Computed mean nearest-neighbour distance, band gap and formation energy for crystals of space group R3m that contain oxygen

The mean nearest-neighbour distance, band gap and formation energy given here for 13 crystals of space group R3m that contain oxygen are results of PBEsol calculations run in GPAW. The mean atomic mass column is derived from the formula, not from the calculations.

```
crystal,mean nearest-neighbour distance (Å),band gap (eV),formation energy (eV/atom),mean atomic mass (u)
Ti3GeO8,1.7830,3.54,-2.637,28.7
ZrHfPb2O6,2.1052,2.98,-2.555,78.0
ScSbO3,2.0136,3.33,-2.439,42.9
ZrTiSn2O6,1.9995,2.01,-2.429,47.3
PbTiO3,1.9932,2.10,-2.359,60.6
LaLuCO,2.4494,0.00,-1.570,85.5
ZnCdO2,2.0127,0.00,-1.183,52.4
InCuO3,1.9402,0.00,-0.993,45.3
CsRb7O4,2.7358,0.55,-0.965,66.3
ZnPtSeO,2.0592,0.00,-0.438,88.9
NaAsCO,1.7656,2.81,-0.334,31.5
AgNO3,1.5293,1.44,-0.287,34.0
CuPtSeO,2.0741,0.00,-0.144,88.4
```

As a tendency, the mean nearest-neighbour distance increases with the mean atomic mass. The tendency does not hold for ZnPtSeO and CsRb7O4. Although ZnPtSeO has a higher mean atomic mass, 88.9 u against 66.3 u, its mean nearest-neighbour distance of 2.0592 Å is smaller than the 2.7358 Å of CsRb7O4. The largest mean nearest-neighbour distance in the table belongs to CsRb7O4, at 2.7358 Å, and the smallest to AgNO3, at 1.5293 Å.

Whether all of these crystals can be made is not shown by the calculations. Some exist only on paper.